For 9 crystals of space group R3m we compute the band gaps with G0W0@PBE in VASP. The table gives the values. We first relax all structures with PBE+D3(BJ) and then run the calculations on them. The column for the mean atomic mass follows from each formula and needs no calculation.

```
crystal	mean atomic mass (u)	band gap (eV)
LaYGeI2	110.85	0.6
HgPbS2	117.98	0.7
Mg2PCl	28.76	1.1
Al2SeS	41.25	2.2
ScAlO3	23.99	4.8
WO2	71.95	1.7
ScInTeSe2	89.06	0.8
LiYNCl	36.33	4.8
HgPbSe2	141.43	0.9
```

Sorting by band gap, we find that the mean atomic mass mostly falls as the band gap rises. A comparison of Al2SeS and Mg2PCl runs against this tendency. Al2SeS has the larger band gap of the two (2.2 eV against 1.1 eV), while its mean atomic mass (41.25 u) is higher than that of Mg2PCl (28.76 u).